Table of density of states near the Fermi level, mean nearest-neighbour distance and formation energy for crystals of four elements

What follows is a table of density of states near the Fermi level, mean nearest-neighbour distance and formation energy for 12 crystals of four elements, computed with PBEsol in VASP. I should add that the mean atomic mass was not calculated in the runs. You get it from the formula alone.

| crystal | structure | DOS within 0.2 eV of the Fermi level (states/eV per atom) | mean atomic mass (u) | mean nearest-neighbour distance (Å) | formation energy (eV/atom) |
|---|---|---|---|---|---|
| Na2AgPdF6 | Fm-3m | 0.4 | 37.43 | 2.25 | -1.71 |
| Sr2CaFeO4 | Pmmm | 0.2 | 41.89 | 2.11 | -2.27 |
| Sc2NiBiO6 | R3 | 0.4 | 45.36 | 2.03 | -2.25 |
| CdCu2GeO4 | I4mm | 0.4 | 47.02 | 2.01 | -0.76 |
| GaBSbN | Pmn2_1 | 0.1 | 54.08 | 1.84 | 0.01 |
| Cs2CoAgF6 | Fm-3m | 1.0 | 54.66 | 2.22 | -2.07 |
| YNbCS | R3m | 0.3 | 56.47 | 2.36 | -1.08 |
| InCuSO | R3m | 0.3 | 56.61 | 2.23 | -0.61 |
| SrMnAgAs2 | I-4m2 | 0.3 | 80.05 | 2.72 | -0.47 |
| Hf3VAlSi3 | Pm | 0.3 | 87.21 | 2.53 | -0.65 |
| In5Sb3PN | R3m | 0.2 | 98.44 | 2.55 | 0.13 |
| InAuSeO | P4mm | 0.4 | 101.69 | 2.26 | -0.24 |

The mean nearest-neighbour distance and the mean atomic mass mostly move together in this table, with a larger mean nearest-neighbour distance usually meaning a higher mean atomic mass. An example that does not fit is Na2AgPdF6, whose mean nearest-neighbour distance of 2.25 Å is larger than the 1.84 Å of GaBSbN, while its mean atomic mass, at 37.43 u, is lower than the 54.08 u of GaBSbN. Na2AgPdF6 and InAuSeO have nearly the same mean nearest-neighbour distance (2.25 Å and 2.26 Å), but their mean atomic mass differs clearly: 37.43 u against 101.69 u. The mean nearest-neighbour distance ranges from 1.84 Å for GaBSbN up to 2.72 Å for SrMnAgAs2.